The mean nearest-neighbour distance, minimum direct gap and effective hole mass shown for these 11 crystals that contain silicon are calculated values, obtained with vdW-DF-C09 in SIESTA 5.4.2. One column stands apart: the mean atomic mass follows from the composition, not from the calculations.

```
crystal	structure	mean nearest-neighbour distance (Å)	mean atomic mass (u)	minimum direct gap (eV)	hole mass (mₑ)
TiSi3O8	C2/m	1.801	22	1.7	1.4
TiSi4C5	I-4m2	1.917	22	1.0	0.6
TiSiN2O	Cc	1.722	24	2.6	2.0
Si3SnO8	C2/m	1.819	28	2.8	1.3
VInSi2O8	I-4m2	1.711	29	1.2	2.1
NbInSi2O8	I-4m2	1.721	33	3.1	2.3
Zr2SiGeO8	C2/m	1.884	34	1.1	1.7
InSi2SbO8	I-4m2	1.732	35	0.6	2.7
SnSiO4	Pmn2_1	1.872	35	1.6	1.9
BaNa2SiTe4	I-42m	2.789	90	1.0	0.7
HfPtSi	half-Heusler	2.624	134	2.1	0.5
```

As a rule, though not without exceptions, the mean nearest-neighbour distance is smaller where the effective hole mass is larger. The rule does not hold for every pair. Zr2SiGeO8 has a larger effective hole mass than Si3SnO8 (1.7 mₑ against 1.3 mₑ), yet a larger mean nearest-neighbour distance (1.884 Å against 1.819 Å). Calculations of this kind do not show whether all of these crystals can be made. Some of them exist only on paper.